Using UPET 0.3.1 and the PET-OMat-S method, we computed the Young's modulus and minimum optical phonon frequency for 21 crystals that contain vanadium, and the table gathers them in one place. One column is different in kind: the mean atomic mass is simply worked out from the formula of each crystal.

| crystal | structure | Young's modulus (GPa) | mean atomic mass (u) | min. optical phonon at Γ (cm⁻¹) |
|---|---|---|---|---|
| TaVW2 | P2/m | 184 | 149.9 | 128.2 |
| Ta2VW3C6 | Cm | 489 | 86.4 | 124.0 |
| SrVAs2 | P2_1/c | 25 | 72.1 | 30.2 |
| Ta2Nb2VN5 | P-6m2 | 521 | 66.9 | 79.2 |
| Zr2Hf2VN5 | R-3m | 342 | 66.0 | 79.3 |
| TaVC2 | P-6m2 | 205 | 64.0 | 222.2 |
| V2NiPtSi4 | Pm | 199 | 58.5 | 120.2 |
| TiVMnNi | P4mm | 154 | 53.1 | 148.4 |
| TiTaVC3 | I4mm | 453 | 52.6 | 173.4 |
| V5W2N7 | P-6m2 | 552 | 51.5 | 68.7 |
| ZrV2C | Cmcm | 271 | 51.3 | 149.1 |
| VMo3N4 | P-3m1 | 533 | 49.4 | 125.7 |
| HfVO4 | Pc | 241 | 48.9 | 121.3 |
| Nb3V2N5 | R-3m | 270 | 45.1 | 35.6 |
| NbVN2 | Imm2 | 535 | 43.0 | 301.4 |
| NbVN2 | P3m1 | 87 | 43.0 | 124.8 |
| KVS2 | R3m | 38 | 38.5 | 106.9 |
| TaV4CrO12 | Cmmm | 267 | 34.9 | −25.1 |
| MgNbVO6 | Cm | 96 | 29.3 | 89.8 |
| V3O2F4 | Pmn2_1 | 125 | 29.0 | 95.2 |
| VSi4C5 | R3m | 315 | 22.3 | 111.1 |

Of all the crystals in the table, V5W2N7 has the highest Young's modulus, at 552 GPa, and SrVAs2 has the lowest, at 25 GPa. Knowing the mean atomic mass of a crystal here tells us little about its Young's modulus. The crystals TiVMnNi and TiTaVC3 have nearly the same mean atomic mass, 53.1 u and 52.6 u, yet their Young's modulus differs clearly: 154 GPa against 453 GPa.

A negative entry among the phonon frequencies should not be read as a real vibration. It is the usual way of writing an imaginary frequency, which tells us that this arrangement of atoms is not stable.